Calculated substitution energy and change in volume per atom of indium-doped crystals

For 9 indium-doped crystals, the substitution energy and change in volume per atom were calculated with MACE-MPA-0, using MACE, and the results are collected in the table.

| crystal | crystal structure | defect | substitution energy (eV) | change in volume (%) |
|---|---|---|---|---|
| HfNbO4 | P-4m2 | In-doped, cell of 24 atoms | 0.044 | 1.36 |
| Zn2CdO3 | P3m1 | In-doped, cell of 24 atoms | -0.008 | 2.66 |
| ZnCdSeS | P3m1 | In-doped, cell of 32 atoms | 0.246 | -0.47 |
| ZrNbO4 | P-4m2 | In-doped, −2.4% biaxial strain in the (001) plane, cell of 24 atoms | 0.484 | 1.46 |
| MgCN2 | P6_3/mmc | In-doped, cell of 72 atoms | 2.358 | -0.34 |
| CdS | R3m | In-doped, −0.75% biaxial strain in the (111) plane, cell of 32 atoms | 0.335 | 0.02 |
| BN | zinc blende | In-doped, cell of 54 atoms | 10.359 | 4.48 |
| CdZnS2 | P-4m2 | In-doped, −1.5% biaxial strain in the (001) plane, cell of 32 atoms | 0.486 | -0.36 |
| CoNiSi4 | P4/nmm | In-doped, cell of 48 atoms | 1.518 | 1.33 |

No crystal here exceeds In-doped BN in change in volume per atom, which reaches 4.48 %, and none falls below In-doped ZnCdSeS, which comes to -0.47 %. Sorting by substitution energy does not put the change in volume per atom values into any recognisable order.

The defects are neutral, and their energies are for atoms exchanged with the pure elements.